### Minimum optical phonon frequency, Young's modulus and bulk modulus of crystals that contain platinum

Calculations with EAM, run in LAMMPS 22 Jul 2025, supplied the minimum optical phonon frequency, Young's modulus and bulk modulus of the 19 crystals that contain platinum collected in the table below.

```
crystal	structure	min. optical phonon at Γ (cm⁻¹)	Young's modulus (GPa)	bulk modulus (GPa)
Cu3AgPt	Cm	84.9	96.1	112.63
FeCo2Pt	Cm	59.9	122.6	180.55
Cu3AgPt2	Amm2	101.2	125.6	157.95
Fe5Ni4Pt3	Pm	43.8	126.5	180.60
Co3Pd3PtW	P-4m2	93.0	134.1	224.21
Fe3Ni3Pt2	P4mm	92.1	134.6	183.77
Pt5Mo	P-62m	58.8	139.2	240.57
NiCuPt	P3m1	75.3	139.3	164.93
Fe3CoNi4Pt4	Pmm2	66.8	141.1	192.48
Ni2Cu4Pt	R3m	40.0	145.5	140.40
Fe3CoNi5Pt3	Pmm2	74.2	151.1	188.24
Ni4PdPt2	R3m	41.3	152.7	170.75
FeNi4Pd2Pt	P4mm	105.9	153.8	173.78
Co3Ni2Pt3	Pmm2	42.0	157.1	209.46
NiPd2Pt	Pmm2	82.1	161.1	220.54
Ni3Pd2Pt3	P4mm	89.6	165.5	208.24
Fe2Ni5Pt	Pmmm	111.6	169.3	174.84
PdPt4	C2/m	78.8	178.6	282.74
AlPtW6	Pm-3	108.2	329.2	282.04
```

No consistent relation between the Young's modulus and the minimum optical phonon frequency emerges from these values. Of all the crystals listed, Fe2Ni5Pt has the highest minimum optical phonon frequency, namely 111.6 cm⁻¹, and Ni2Cu4Pt the lowest, namely 40.0 cm⁻¹.